Young's modulus, transverse speed of sound and mean nearest-neighbour distance of crystals that contain arsenic

Here we consider 7 crystals that contain arsenic and report their Young's modulus, transverse speed of sound and mean nearest-neighbour distance, which were calculated at the MACE-MPA-0 level with MACE.

```
crystal	structure	Young's modulus (GPa)	transverse speed of sound (km/s)	mean nearest-neighbour distance (Å)
Ni6AsP2	P-6	116.53	2.32	2.296
ZnIrAs2	R3m	21.01	0.98	2.398
Ga6SbAs2P3	Pm	91.89	2.77	2.422
ZnSnAsP	I2_12_12_1	75.30	2.43	2.469
Ta3Nb3As2P4	Cm	296.27	3.54	2.530
Ga2In2SbAs2P	Pmm2	66.08	2.24	2.534
Ge3Sn3As8	R-3m	29.62	1.39	2.603
```

At one end of the range stands Ta3Nb3As2P4, with a transverse speed of sound of 3.54 km/s, and at the other ZnIrAs2, with 0.98 km/s. Crystals with a higher Young's modulus tend to have a higher transverse speed of sound as well. An example of an exception is provided by Ni6AsP2 and Ga6SbAs2P3. The Young's modulus is higher for Ni6AsP2 (116.53 GPa) than for Ga6SbAs2P3 (91.89 GPa), but the transverse speed of sound is lower for Ni6AsP2, at 2.32 km/s against 2.77 km/s.